## A table of substitution energy, distance to the site's neighbours and change in volume per atom for nitrogen-doped crystals

The table lists substitution energy, distance to the site's neighbours and change in volume per atom for 8 nitrogen-doped crystals. All values were obtained from PBEsol calculations in the unnamed code.

```
crystal,crystal structure,defect,substitution energy (eV),mean distance to neighbours (Å),change in volume (%)
MgO,rock salt,"N-doped, cell of 32 atoms",6.061,2.13,0.97
SiGeO4,P2_1,"N-doped, cell of 24 atoms",4.999,1.77,0.61
SnC,P6_3mc,"N-doped, cell of 48 atoms",-0.569,2.20,0.26
GeO2,P4_12_12,"N-doped, cell of 24 atoms",4.699,1.84,0.19
Y2CO,R-3m,"N-doped, cell of 28 atoms",3.573,2.45,0.16
Mo2C,P-31m,"N-doped, cell of 27 atoms",-0.811,2.08,-0.32
Zr5Sn2C3,R-3m,"N-doped, cell of 30 atoms",-1.799,2.30,-0.60
Ti2GaC,P6_3/mmc,"N-doped, cell of 32 atoms",-2.272,2.07,-0.65
```

Among all entries, N-doped MgO has the largest change in volume per atom at 0.97 %, while N-doped Ti2GaC has the smallest at −0.65 %. Crystals with a larger change in volume per atom tend to have a higher substitution energy as well. This does not hold for N-doped SnC and N-doped GeO2: N-doped SnC has the larger change in volume per atom (0.26 % against 0.19 %), but its substitution energy is lower (−0.569 eV against 4.699 eV). Crystals that contain carbon (5 in total) have a mean change in volume per atom of −0.23 %, against 0.59 % for the others.

Only neutral defects are treated, and each energy refers to exchange of atoms with the pure elements.